# Crystals of space group P1 that contain sulfur, calculated effective electron mass, band gap and formation energy

The effective electron mass, band gap and formation energy below were calculated for 9 crystals of space group P1 that contain sulfur with rev-vdW-DF2, using VASP 6.6.1.

| crystal | electron mass (mₑ) | band gap (eV) | formation energy (eV/atom) |
|---|---|---|---|
| Ge3SnSe4S4 | 0.55 | 1.2 | −0.3080 |
| Ge4Te2SeS | 0.23 | 0.6 | −0.1671 |
| P8Se11S | 0.71 | 1.4 | −0.0545 |
| In4Se3S | 0.23 | 0.7 | −0.5072 |
| Sn8Se5S3 | 0.20 | 0.6 | −0.5120 |
| GeSn3Se4S4 | 0.22 | 1.1 | −0.3197 |
| In4SeS3 | 0.27 | 0.8 | −0.5707 |
| Bi3Sb3Te3Se4S2 | 0.13 | 0.5 | −0.2587 |
| BiSb5Te3Se4S2 | 0.13 | 0.4 | −0.2206 |

Of all entries, P8Se11S has the largest band gap (1.4 eV) and BiSb5Te3Se4S2 the smallest (0.4 eV). By and large, the crystals with the larger band gap are also those with the larger effective electron mass. Compare GeSn3Se4S4 with Ge4Te2SeS. With 1.1 eV, GeSn3Se4S4 has the larger band gap (against 0.6 eV), yet its effective electron mass of 0.22 mₑ is smaller than the 0.23 mₑ of Ge4Te2SeS. For the 3 crystals that contain tellurium, the mean band gap comes to 0.5 eV. The remaining crystals give 1.0 eV.